Point defects in crystals that contain platinum and their defect formation energy and density of states near the Fermi level

The defect formation energy and density of states near the Fermi level in this table came from PBEsol calculations run in SIESTA, one for each of the 9 point defects in crystals that contain platinum.

```
crystal,crystal structure,defect,defect formation energy (eV),DOS within 0.4 eV of the Fermi level (states/eV per atom)
Ti2NiPtSi2,Pmn2_1,"Pt vacancy, cell of 23 atoms",2.947,0.58
In2Pt,antifluorite,"Pt-on-In antisite, cell of 24 atoms",1.991,0.36
Ag3Pt,Cu3Au type,"Ag vacancy, cell of 31 atoms",1.510,0.34
PtSnTe4,P2/m,"Te vacancy (next to 1 Pt and 2 Sn), cell of 23 atoms",1.436,0.46
Pt10Si2SnPb,Pmmm,"Pt vacancy (site 4 of 4), cell of 27 atoms",1.261,0.24
Al5Co2Cu2Pt,P4mm,"Co vacancy (site 2 of 2), cell of 39 atoms",1.188,0.39
PtTeSe,P2_1/m,"Se-on-Pt antisite, cell of 24 atoms",1.155,0.34
Cu3Pt,Cu3Au type,"Cu-on-Pt antisite, cell of 32 atoms",-0.041,0.36
Ti3Pd3Pt2Si8,Pm,"Pt-on-Pd antisite (6-fold site), cell of 32 atoms",-0.317,0.46
```

Between defect formation energy and density of states near the Fermi level we found no clear relation in this table. For density of states near the Fermi level, the range ran from 0.24 states/eV per atom for the Pt vacancy in Pt10Si2SnPb up to 0.58 states/eV per atom for the Pt vacancy in Ti2NiPtSi2. We treated the defects as neutral. Their energies assumed that atoms were exchanged with the pure elements.